## Crystals of space group I-4 that contain sulfur: calculated longitudinal speed of sound, elastic constant C33 and minimum optical phonon frequency

Calculated values of the longitudinal speed of sound, elastic constant C33 and minimum optical phonon frequency are presented for 12 crystals of space group I-4 that contain sulfur. The calculations were carried out with UPET at the PET-MAD-S 1.6 level. The mean atomic mass listed in the table is obtained from the composition alone and not from the calculations.

| crystal | longitudinal speed of sound (km/s) | mean atomic mass (u) | C33 (GPa) | min. optical phonon at Γ (cm⁻¹) |
|---|---|---|---|---|
| GaCu2BS4 | 6.01 | 41.98 | 133.35 | 86.27 |
| MgCu4S5 | 5.14 | 43.88 | 98.23 | 89.13 |
| Al2CuAgS4 | 5.38 | 44.20 | 93.37 | 53.28 |
| GaAg2BS4 | 4.57 | 53.06 | 87.69 | 32.43 |
| BeAg2GeS4 | 4.58 | 53.20 | 75.22 | 39.36 |
| CuAgHgGeS4 | 4.01 | 71.61 | 73.27 | 33.14 |
| MgCd4S5 | 4.39 | 63.42 | 72.01 | 59.07 |
| LiAl2AgS4 | 5.29 | 37.13 | 71.68 | 67.05 |
| BeAg2SnS4 | 4.34 | 58.96 | 70.65 | 39.58 |
| ZnAg2SiS4 | 4.35 | 54.68 | 69.61 | 28.14 |
| Li2AlInS4 | 5.10 | 35.49 | 63.95 | 113.93 |
| MgHg4S5 | 3.35 | 98.70 | 63.84 | 23.77 |

On the whole, the data show an inverse tendency, with a lower mean atomic mass mostly found alongside a higher minimum optical phonon frequency. Comparing MgCd4S5 with GaAg2BS4 illustrates a departure from the trend. With a minimum optical phonon frequency of 59.07 cm⁻¹ against 32.43 cm⁻¹, MgCd4S5 might be expected to follow the pattern, yet its mean atomic mass of 63.42 u is higher than the 53.06 u found for GaAg2BS4. Of the crystals considered, Li2AlInS4 has the highest minimum optical phonon frequency, at 113.93 cm⁻¹, whereas MgHg4S5 has the lowest, at 23.77 cm⁻¹. A mean minimum optical phonon frequency of 41.85 cm⁻¹ is obtained for the 7 crystals that contain silver, as opposed to 74.43 cm⁻¹ for the rest of the set.